Listed here are 11 crystals that contain cobalt with their Fermi velocity and net spin moment per atom, all calculated at the PBEsol level using VASP.

| crystal | structure | mean Fermi velocity (×10⁵ m/s) | net moment per atom (μB) |
|---|---|---|---|
| CoPdGe2 | Pmm2 | 2.9 | 0.060 |
| Al3Co | P-6m2 | 3.9 | 0.083 |
| CoMo | WC type | 3.6 | 0.192 |
| Mn2CoIr | C2/m | 2.8 | 0.227 |
| CoRu2 | fluorite | 3.2 | 0.505 |
| CoNiCu | I4mm | 3.2 | 0.723 |
| CoNiPt2 | P3m1 | 3.2 | 0.798 |
| VCo | CsCl type | 2.6 | 0.909 |
| CrInCoCu | P4mm | 2.3 | 1.015 |
| Co2NiRh | Pmm2 | 2.8 | 1.186 |
| FeCo3 | Pmm2 | 2.2 | 1.739 |

- On the whole, the net spin moment per atom is smaller where the Fermi velocity is higher.
- One exception is CoNiPt2, whose Fermi velocity of 3.2 ×10⁵ m/s is higher than the 2.8 ×10⁵ m/s of Mn2CoIr, whilst its net spin moment per atom, 0.798 μB, is larger than 0.227 μB.
- CoMo and CoPdGe2 are a further exception: CoMo has the higher Fermi velocity (3.6 ×10⁵ m/s against 2.9 ×10⁵ m/s), yet its net spin moment per atom is larger (0.192 μB against 0.060 μB).
- FeCo3 has the largest net spin moment per atom in the table (1.739 μB), and CoPdGe2 the smallest net spin moment per atom (0.060 μB).